**Crystals of space group I4/mmm and their elastic constant C13, mean nearest-neighbour distance, Debye temperature and Young's modulus**

We have now calculated the elastic constant C13, mean nearest-neighbour distance, Debye temperature and Young's modulus for 12 crystals of space group I4/mmm, using PET-OMat-S in UPET, and the results are collected in the table.

```json
[
  {"crystal": "MnFe2Pt5", "C13 (GPa)": 177.0, "mean nearest-neighbour distance (Å)": 2.737, "elastic Debye temperature (K)": 302.51, "Young's modulus (GPa)": 211.4},
  {"crystal": "TiW2", "C13 (GPa)": 159.1, "mean nearest-neighbour distance (Å)": 2.725, "elastic Debye temperature (K)": 267.93, "Young's modulus (GPa)": 158.9},
  {"crystal": "Co2Cu", "C13 (GPa)": 151.2, "mean nearest-neighbour distance (Å)": 2.447, "elastic Debye temperature (K)": 429.00, "Young's modulus (GPa)": 195.4},
  {"crystal": "V8Pt", "C13 (GPa)": 151.2, "mean nearest-neighbour distance (Å)": 2.561, "elastic Debye temperature (K)": 368.41, "Young's modulus (GPa)": 153.4},
  {"crystal": "FeCo2Ni", "C13 (GPa)": 135.8, "mean nearest-neighbour distance (Å)": 2.499, "elastic Debye temperature (K)": 460.68, "Young's modulus (GPa)": 215.0},
  {"crystal": "Zr2TaN3", "C13 (GPa)": 131.6, "mean nearest-neighbour distance (Å)": 2.241, "elastic Debye temperature (K)": 494.31, "Young's modulus (GPa)": 286.9},
  {"crystal": "Ti2VN3", "C13 (GPa)": 120.2, "mean nearest-neighbour distance (Å)": 2.071, "elastic Debye temperature (K)": 819.35, "Young's modulus (GPa)": 381.8},
  {"crystal": "Ti4CN2", "C13 (GPa)": 116.2, "mean nearest-neighbour distance (Å)": 2.084, "elastic Debye temperature (K)": 764.11, "Young's modulus (GPa)": 328.1},
  {"crystal": "ZrNb2CN2", "C13 (GPa)": 115.8, "mean nearest-neighbour distance (Å)": 2.210, "elastic Debye temperature (K)": 636.22, "Young's modulus (GPa)": 361.2},
  {"crystal": "Co2Ag", "C13 (GPa)": 111.2, "mean nearest-neighbour distance (Å)": 2.480, "elastic Debye temperature (K)": 335.95, "Young's modulus (GPa)": 141.5},
  {"crystal": "W2MoSi6", "C13 (GPa)": 100.7, "mean nearest-neighbour distance (Å)": 2.607, "elastic Debye temperature (K)": 597.06, "Young's modulus (GPa)": 385.6},
  {"crystal": "Ti2AlAg", "C13 (GPa)": 95.8, "mean nearest-neighbour distance (Å)": 2.834, "elastic Debye temperature (K)": 332.44, "Young's modulus (GPa)": 99.4}
]
```

Ti2AlAg comes out on top for mean nearest-neighbour distance with 2.834 Å, while Ti2VN3 sits at the bottom with 2.071 Å. As a rough rule here, the larger the mean nearest-neighbour distance, the lower the Debye temperature.

W2MoSi6 and Co2Cu go against this. The mean nearest-neighbour distance of W2MoSi6 is larger (2.607 Å versus 2.447 Å), but its Debye temperature, 597.06 K, is higher than the 429.00 K of Co2Cu. A further exception is Ti2AlAg compared with TiW2. Although the mean nearest-neighbour distance of Ti2AlAg is larger (2.834 Å versus 2.725 Å), its Debye temperature is higher (332.44 K versus 267.93 K).